Below are 8 crystals that contain palladium. Their formation energy and mean nearest-neighbour distance were calculated with PBEsol. The program was VASP. The mean atomic mass was not calculated. It is taken from the formula.

```
crystal     structure  mean atomic mass (u)  formation energy (eV/atom)  mean nearest-neighbour distance (Å)
LaPd2Sb2       P4/nmm                119.05                       -0.91                               2.7788
FePd2Ir       Heusler                115.23                        0.31                               2.6348
Cd3Pd3Sb2          Pm                112.50                       -0.26                               2.7399
SrPd2BiP         I4mm                108.08                       -0.68                               2.6490
Fe2PdPt          Pmmm                103.30                       -0.12                               2.6475
NiCuPd4Sn2       Pmmm                 98.17                       -0.40                               2.6847
CaLaPd4Ge4       C2/m                 89.52                       -0.81                               2.6212
PdRu3Ge4           Pm                 87.52                       -0.33                               2.4742
```

The largest mean nearest-neighbour distance in the table belongs to LaPd2Sb2, at 2.7788 Å. The smallest belongs to PdRu3Ge4, at 2.4742 Å. Crystals with a higher mean atomic mass mostly have a larger mean nearest-neighbour distance as well. Compare FePd2Ir with NiCuPd4Sn2. FePd2Ir has a mean atomic mass of 115.23 u, NiCuPd4Sn2 one of 98.17 u. Still, FePd2Ir has a smaller mean nearest-neighbour distance, with 2.6348 Å against 2.6847 Å.